The table lists the gap between filled and empty levels, defect formation energy and maximum shift of a host atom of 10 point defects in crystals that contain zinc, as calculated with PBE in the unnamed code.

```
crystal    crystal structure                                             defect  gap between filled and empty levels (eV)  defect formation energy (eV)  max. shift of a host atom (Å)
MgZn4CdO6                 Cm  Cd-on-Zn antisite (site 2 of 4), cell of 36 atoms                                      0.75                          0.95                           0.18
ZnSiO3                  C2/m                   H interstitial, cell of 31 atoms                                      0.00                          1.88                           0.22
K4ZnAs2                 R-3m                As-on-Zn antisite, cell of 28 atoms                                      0.33                          0.71                           0.33
MgZn2O3               Cmc2_1          O vacancy (site 3 of 3), cell of 23 atoms                                      1.50                          4.21                           0.20
ZnS                 wurtzite                        S vacancy, cell of 35 atoms                                      2.00                          3.63                           0.56
Zn2GeSnN4                 Pc          N vacancy (site 1 of 4), cell of 31 atoms                                      0.00                          1.75                           0.24
ZnHg2SeS2               P3m1                Hg-on-Zn antisite, cell of 24 atoms                                      0.00                          0.95                           0.21
Mg6ZnS7                 R-3m   S-on-Mg antisite (site 3 of 3), cell of 42 atoms                                      0.18                          5.77                           0.24
Zn4Te2SeS                 Cm                 Te-on-S antisite, cell of 32 atoms                                      1.06                          0.65                           0.24
ZnCdSeS                 P3m1                   S interstitial, cell of 37 atoms                                      0.76                          1.01                           1.04
```

For the Cd-on-Zn antisite in MgZn4CdO6 and the S interstitial in ZnCdSeS, the gap between filled and empty levels is almost the same (0.75 eV, 0.76 eV), whereas the maximum shift of a host atom is clearly different (0.18 Å, 1.04 Å). Sorting by the gap between filled and empty levels does not bring the maximum shift of a host atom into any recognisable order.